Log entry: density of states near the Fermi level and maximum atomic spin moment of films with (111) faces

Below are the density of states near the Fermi level and maximum atomic spin moment for 7 films with (111) faces. I computed every value with PBE in VASP 6.6.1. Geometries: relaxed earlier with PBEsol, then kept fixed for these calculations.

```json
[
  {"crystal": "MnNi3(111)", "crystal structure": "–", "film": "8 Å, Ni at the surface", "DOS within 0.2 eV of the Fermi level (states/eV per atom)": 1.13, "max. spin moment of an atom (μB)": 3.6},
  {"crystal": "Fe(111)", "crystal structure": "bcc", "film": "12.1 Å", "DOS within 0.2 eV of the Fermi level (states/eV per atom)": 1.19, "max. spin moment of an atom (μB)": 2.8},
  {"crystal": "GaFe3(111)", "crystal structure": "Cu3Au type", "film": "8.3 Å", "DOS within 0.2 eV of the Fermi level (states/eV per atom)": 0.95, "max. spin moment of an atom (μB)": 2.4},
  {"crystal": "AlFe3(111)", "crystal structure": "Cu3Au type", "film": "6.2 Å", "DOS within 0.2 eV of the Fermi level (states/eV per atom)": 1.17, "max. spin moment of an atom (μB)": 2.2},
  {"crystal": "FeCo(111)", "crystal structure": "–", "film": "8 Å, Co at the surface", "DOS within 0.2 eV of the Fermi level (states/eV per atom)": 1.65, "max. spin moment of an atom (μB)": 1.7},
  {"crystal": "Co3Mo(111)", "crystal structure": "Cu3Au type", "film": "6.1 Å", "DOS within 0.2 eV of the Fermi level (states/eV per atom)": 1.27, "max. spin moment of an atom (μB)": 0.6},
  {"crystal": "CuRu3(111)", "crystal structure": "Cu3Au type", "film": "6.5 Å", "DOS within 0.2 eV of the Fermi level (states/eV per atom)": 1.36, "max. spin moment of an atom (μB)": 0.5}
]
```

As a rough rule, a larger maximum atomic spin moment comes with a lower density of states near the Fermi level in these crystals. I note MnNi3(111) as an exception. Against GaFe3(111), it has the larger maximum atomic spin moment (3.6 μB against 2.4 μB), while its density of states near the Fermi level is higher (1.13 states/eV per atom against 0.95 states/eV per atom). The maximum atomic spin moment of MnNi3(111), 3.6 μB, is the largest maximum atomic spin moment here, while that of CuRu3(111), 0.5 μB, is the smallest maximum atomic spin moment.